The following table gives 9 crystals of space group Cm that contain oxygen together with their mean nearest-neighbour distance and Poisson's ratio, as obtained from MACE-MPA-0 calculations run in MACE.

```
crystal	mean nearest-neighbour distance (Å)	Poisson's ratio
GdAlGa2O6	1.9143	0.344
Mg3ZnCd2O6	2.0265	0.357
Mg2Zn3O5	1.9931	0.341
CdCu5O6	1.9726	0.307
LiZrTiBiO6	1.9628	0.297
Y2HfTiO7	1.9615	0.358
NaZrTiBiO6	1.9939	0.310
CaMgMn3O8	1.9512	0.315
Zn5CoO6	1.9991	0.362
```

The mean nearest-neighbour distance is largest for Mg3ZnCd2O6 (2.0265 Å) and smallest for GdAlGa2O6 (1.9143 Å). In this table the Poisson's ratio and the mean nearest-neighbour distance show no clear relation to each other.